Calculations with PET-MAD-S 1.6 in UPET 0.3.1 gave the mean nearest-neighbour distance and maximum zone-centre phonon frequency without LO shift of 11 crystals that contain antimony. These values are collected in the table.

| crystal | structure | mean nearest-neighbour distance (Å) | max. phonon at Γ, no LO shift (cm⁻¹) |
|---|---|---|---|
| K3Sb | Fm-3m | 3.6494 | 118.8 |
| AuSbTe2 | R3m | 2.8885 | 144.9 |
| Li2AgSb | Cmcm | 2.7699 | 350.8 |
| PdSb2 | Pa-3 | 2.7072 | 181.4 |
| Ge3Sb4 | P31c | 2.6691 | 224.1 |
| AlSbP2 | Cm | 2.4091 | 456.7 |
| Al2SbP3 | P3m1 | 2.4034 | 458.8 |
| SbF3 | ReO3 type | 2.2011 | 130.8 |
| Ga2InSbN2 | P3m1 | 2.1192 | 643.8 |
| TaSbO5 | Pmma | 1.9344 | 985.5 |
| B5Sb2AsN2 | C2 | 1.7928 | 863.5 |

Crystals with a higher maximum zone-centre phonon frequency without LO shift mostly have a smaller mean nearest-neighbour distance. Check Li2AgSb and SbF3 for yourself. Li2AgSb has the higher maximum zone-centre phonon frequency without LO shift (350.8 cm⁻¹, against 130.8 cm⁻¹ for SbF3), yet its mean nearest-neighbour distance (2.7699 Å) is larger than that of SbF3 (2.2011 Å).